Crystals of space group I4/mcm, with density and minimum optical phonon frequency

The table lists density and minimum optical phonon frequency for 16 crystals of space group I4/mcm. All values were calculated with PBEsol in VASP.

| crystal | density (g/cm³) | min. optical phonon at Γ (cm⁻¹) |
|---|---|---|
| In2Co | 8.748 | 44 |
| Zr2Fe | 7.344 | 70 |
| Zr2Ga | 7.075 | 84 |
| LuScO3 | 6.949 | −358 |
| LaAlO3 | 6.588 | −27 |
| AlInO3 | 6.354 | −275 |
| BaTe2 | 5.837 | −33 |
| Al5Pt | 5.462 | 108 |
| YAlO3 | 5.449 | −171 |
| BaBe2N2 | 4.628 | 85 |
| Al5Pd | 3.995 | 117 |
| SrBe2N2 | 3.796 | 121 |
| SrS2 | 3.635 | 51 |
| Al5Co | 3.519 | 137 |
| Al5Ni | 3.462 | 126 |
| CaBe2N2 | 2.765 | 136 |

Of all entries, In2Co has the highest density (8.748 g/cm³) and CaBe2N2 the lowest (2.765 g/cm³). A higher density mostly goes with a lower minimum optical phonon frequency here. Against this trend, the minimum optical phonon frequency of Zr2Ga (84 cm⁻¹) is higher than that of YAlO3 (−171 cm⁻¹), even though the density of Zr2Ga (7.075 g/cm³) is higher than that of YAlO3 (5.449 g/cm³). One more exception concerns In2Co and AlInO3. The density is higher for In2Co (8.748 g/cm³) than for AlInO3 (6.354 g/cm³), while the minimum optical phonon frequency of In2Co (44 cm⁻¹) is higher than that of AlInO3 (−275 cm⁻¹). A close match in density is found for Zr2Ga and LuScO3, at 7.075 g/cm³ and 6.949 g/cm³. In minimum optical phonon frequency they are clearly apart, at 84 cm⁻¹ and −358 cm⁻¹. Any frequency given as negative is imaginary. The presence of such a mode indicates that the structure is unstable in this form.